## Density and Fermi velocity for crystals that contain lead

Listed below are 17 crystals that contain lead. For each, the density and Fermi velocity were calculated with PBEsol, using VASP.

| crystal | structure | density (g/cm³) | mean Fermi velocity (×10⁵ m/s) |
|---|---|---|---|
| HgPb | WC type | 12.6 | 11.31 |
| SiGePb2 | C222 | 8.8 | 10.50 |
| GaPb | NiAs type | 8.9 | 10.19 |
| HgPbBi2 | P4/mmm | 12.0 | 9.73 |
| SnPb | P2/c | 9.3 | 9.38 |
| Cu3Pb | I4/mmm | 11.1 | 8.87 |
| MgPb | NiAs type | 7.0 | 8.31 |
| HgPbTe2 | R-3m | 9.2 | 7.06 |
| InPbS2 | P4/mmm | 6.7 | 6.27 |
| CdPbBi2 | P-4m2 | 10.5 | 6.24 |
| IrPbAsP | P3m1 | 8.8 | 6.02 |
| SiGe2Pb | R3m | 6.1 | 6.02 |
| SiPbBi2 | R3m | 8.0 | 5.78 |
| BaPtPb | P-6m2 | 10.1 | 5.50 |
| MnCo2Pb | Heusler | 11.6 | 5.18 |
| TaGe2Pb | P-4m2 | 7.8 | 4.74 |
| VPbN2 | R-3m | 9.5 | 4.66 |

The density and the Fermi velocity show no clear relation in this table. The mean Fermi velocity is 9.37 ×10⁵ m/s for the 3 crystals that contain mercury. It is 6.98 ×10⁵ m/s for the remaining crystals.